Point defects in crystals that contain phosphorus: density of states near the Fermi level, outward shift of the neighbours and defect formation energy

For 19 point defects in crystals that contain phosphorus, the density of states near the Fermi level, outward shift of the neighbours and defect formation energy were calculated with PBEsol using the unnamed plane-wave code. The results are collected in the following table.

| crystal | crystal structure | defect | DOS within 0.4 eV of the Fermi level (states/eV per atom) | mean outward shift of neighbours (Å) | defect formation energy (eV) |
|---|---|---|---|---|---|
| Ta2AsP | P-6m2 | P vacancy, cell of 35 atoms | 0.271 | 0.0 | 4.9 |
| TaNb7As2P6 | Cm | Nb vacancy (site 2 of 7), cell of 31 atoms | 0.457 | -0.1 | 4.5 |
| SrCaCu2P2 | P-3m1 | Ca vacancy, cell of 23 atoms | 0.223 | 0.0 | 3.7 |
| NbAsP | C2/m | P-on-As antisite, cell of 36 atoms | 0.171 | 0.0 | -0.3 |
| Ga4In2Sb3P3 | Pmm2 | In-on-Ga antisite (next to 4 P), cell of 24 atoms | 0.048 | 0.1 | 0.2 |
| AlGaSbP | R3m | Ga vacancy, −2.25% biaxial strain in the (0001) plane, cell of 27 atoms | 0.234 | -0.3 | 2.1 |
| AlB2AsP2 | Cm | B vacancy (next to 4 P), +3% biaxial strain in the (10-10) plane, cell of 23 atoms | 0.281 | 0.0 | 2.1 |
| Hf2AsP | P6_3/mmc | As vacancy, cell of 31 atoms | 0.323 | 0.0 | 3.9 |
| MnP | Pnma | P-on-Mn antisite, cell of 32 atoms | 0.740 | 0.1 | 1.5 |
| Y3Sc2InP6 | P3m1 | Y vacancy (site 3 of 3), cell of 47 atoms | 0.296 | 0.0 | 6.2 |
| TaNbP2 | Imm2 | Nb vacancy, cell of 31 atoms | 0.453 | 0.0 | 5.1 |
| Ta2Mo2AsP3 | Cm | Mo vacancy (site 1 of 2), cell of 23 atoms | 0.336 | -0.1 | 2.5 |
| Ga4Sb2AsP | Cm | Ga-on-Sb antisite (site 1 of 2), cell of 32 atoms | 0.153 | -0.2 | 0.9 |
| Al6PN5 | P3m1 | N vacancy (site 5 of 5), cell of 35 atoms | 0.167 | 0.0 | 5.8 |
| NaMnP | P4/nmm | Mn-on-Na antisite, cell of 24 atoms | 0.560 | -0.1 | 0.6 |
| CsMn2P2 | I4/mmm | Mn vacancy, cell of 24 atoms | 0.629 | -0.1 | 1.7 |
| HfP | P6_3/mmc | P-on-Hf antisite, cell of 32 atoms | 0.279 | -0.1 | 6.5 |
| InBP2 | P3m1 | P vacancy (4-fold site), cell of 35 atoms | 0.164 | 0.3 | -0.5 |
| WP2 | Cmc2_1 | P vacancy (4-fold site), cell of 35 atoms | 0.325 | -0.3 | 2.7 |

Knowledge of the density of states near the Fermi level of a crystal in this table gives little indication of its outward shift of the neighbours.

The defects are neutral, and their energies are for atoms exchanged with the pure elements.